Films with (110) faces: mean nearest-neighbour distance and surface energy

Shown below are 9 films with (110) faces with their mean nearest-neighbour distance and surface energy. All values were calculated with EAM using LAMMPS 22 Jul 2025.

```
crystal       crystal structure    film  mean nearest-neighbour distance (Å)  surface energy (J/m²)
Au(110)                     fcc   4.3 Å                               2.6274                  0.963
PdPt(110)              I4_1/amd   7.0 Å                               2.6510                  2.198
AlFeCo2(110)             P4/mmm   8.1 Å                               2.4590                  1.659
AlNi(110)             CsCl type  14.2 Å                               2.4409                  1.891
CoNiCu(110)                I4mm   5.2 Å                               2.4868                  1.815
Al2CoNi(110)             P4/mmm   8.0 Å                               2.4342                  2.432
FeCo(110)             CsCl type  12.1 Å                               2.4372                  1.754
TaMo(110)             CsCl type   4.5 Å                               2.7150                  2.136
Co2Ag(110)               I4/mmm   9.4 Å                               2.5083                  1.461
```

The highest surface energy in the table belongs to Al2CoNi(110) (2.432 J/m²), the lowest to Au(110) (0.963 J/m²). The mean nearest-neighbour distance does not follow the surface energy in any clear way for these crystals.